Minimum direct gaps for a set of crystals of two elements

Below are the minimum direct gaps for 11 crystals of two elements, calculated with PBEsol as implemented in FLEUR. The crystal structures were relaxed beforehand with PBE. Unlike the other columns, the mean atomic mass is simply worked out from the formula.

| crystal | structure | minimum direct gap (eV) | mean atomic mass (u) |
|---|---|---|---|
| Cr2S3 | R-3 | 0.501 | 40.03 |
| TiO2 | P4_2/mnm | 1.808 | 26.62 |
| LaCl3 | P6_3/m | 3.818 | 61.31 |
| B6As | R-3m | 2.599 | 19.97 |
| NaS | P-62m | 1.598 | 27.52 |
| Rb2O | R-3m | 0.537 | 62.31 |
| NiF2 | rutile | 1.110 | 32.23 |
| GaP | R-3m | 1.038 | 50.35 |
| NaBr | rock salt | 3.937 | 51.45 |
| GaF3 | R-3c | 4.576 | 31.68 |
| AlP | R-3m | 0.670 | 28.98 |

Looking at the minimum direct gap, the extremes are GaF3 at 4.576 eV and Cr2S3 at 0.501 eV. The mean atomic mass does not follow the minimum direct gap in any clear way in this set.